## Calculated electron affinity and band gap for films with (110) faces

For 10 films with (110) faces, electron affinity and band gap were calculated with vdW-DF-cx in SIESTA and are given in the table. These calculations used structures relaxed previously with PBE.

| crystal | crystal structure | film | electron affinity (eV) | band gap (eV) |
|---|---|---|---|---|
| B3AsP2(110) | – | 10 Å, As at the surface | 4.669 | 0.625 |
| BP(110) | – | 10 Å, P at the surface | 5.003 | 0.520 |
| SiGeO4(110) | C222_1 | 5.1 Å | 4.233 | 4.236 |
| Y2Si2O7(110) | C2/m | 5.4 Å | 2.186 | 3.776 |
| B3P2N(110) | – | 10 Å, N at the surface | 4.259 | 0.727 |
| Al2O3(110) | C2/m | 11.4 Å | 3.407 | 3.177 |
| Na2HgO2(110) | I4/mmm | 9.8 Å | 2.646 | 1.874 |
| HfGeTe4(110) | Cmc2_1 | 11.5 Å | 4.246 | 0.496 |
| Li2Te(110) | antifluorite | 11.5 Å | 2.108 | 2.966 |
| AgPS3(110) | C2/m | 22.6 Å | 4.110 | 1.394 |

A tendency showed between electron affinity and band gap: as one rose, the other mostly fell. Against this tendency, SiGeO4(110) had a larger electron affinity than Na2HgO2(110) (4.233 eV and 2.646 eV) but a larger band gap (4.236 eV and 1.874 eV). Of the crystals listed, BP(110) had the largest electron affinity, 5.003 eV, and Li2Te(110) the smallest electron affinity, 2.108 eV.